## Table of bulk modulus, band gap and Poisson's ratio for crystals that contain oxygen

This table gives the bulk modulus, band gap and Poisson's ratio for 10 crystals that contain oxygen. The values come from calculations with r2SCAN, done in the unnamed plane-wave code.

| crystal | structure | bulk modulus (GPa) | band gap (eV) | Poisson's ratio |
|---|---|---|---|---|
| NiCuO2 | P-4m2 | 188.13 | 0.0 | 0.413 |
| NbO2 | rutile | 258.72 | 0.0 | 0.323 |
| IrRuO4 | I4_1md | 292.91 | 0.0 | 0.336 |
| KLaSn2O6 | Pmm2 | 167.88 | 2.3 | 0.262 |
| AlGaIn2O6 | Pm | 202.02 | 2.5 | 0.310 |
| MgCr2O4 | I4_1/amd | 187.96 | 2.5 | 0.323 |
| BaTaAlPbO6 | F-43m | 184.75 | 3.9 | 0.264 |
| Sc4Ga2Ge3O15 | Cc | 157.81 | 4.4 | 0.314 |
| YGaO3 | R3c | 152.49 | 4.7 | 0.284 |
| RbCOF3 | P2_1/c | 18.66 | 7.2 | 0.352 |

The table shows an inverse link. A larger band gap mostly comes with a lower bulk modulus. AlGaIn2O6 does not fit the pattern when set beside KLaSn2O6. Its band gap is larger (2.5 eV against 2.3 eV). Its bulk modulus is higher (202.02 GPa against 167.88 GPa). Of all crystals in the table, IrRuO4 has the highest bulk modulus, at 292.91 GPa. The lowest bulk modulus belongs to RbCOF3, at 18.66 GPa. A calculated crystal is not necessarily one that can be made. These calculations do not decide this. Some of the crystals here are known only on paper.